## Crystals of space group P-4m2: band gap, volume per atom and elastic constant C44

Each of the 7 crystals of space group P-4m2 below appears with its band gap, volume per atom and elastic constant C44. The values come from calculations with r2SCAN+D3(BJ) in VASP.

| crystal | band gap (eV) | volume per atom (Å³) | C44 (GPa) |
|---|---|---|---|
| Ga2AsP | 1.529 | 21.206 | 69 |
| Cd2SeS | 1.254 | 26.716 | 23 |
| InBN2 | 1.150 | 9.944 | 117 |
| Al2SbAs | 1.054 | 25.715 | 49 |
| In2AsP | 0.604 | 26.694 | 43 |
| Ga2SbAs | 0.307 | 25.369 | 47 |
| In2SbAs | 0.000 | 31.340 | 32 |

The elastic constant C44 ranges from 23 GPa for Cd2SeS to 117 GPa for InBN2. Crystals with a higher elastic constant C44 tend to have a smaller volume per atom.

Compare Al2SbAs with Ga2SbAs: the elastic constant C44 of Al2SbAs, 49 GPa, exceeds that of Ga2SbAs, 47 GPa, yet the volume per atom of Al2SbAs, 25.715 Å³, is larger than the 25.369 Å³ of Ga2SbAs. Replacing one element by the next in its group lowers the elastic constant C44 each time: Al2SbAs 49 GPa, Ga2SbAs 47 GPa, In2SbAs 32 GPa.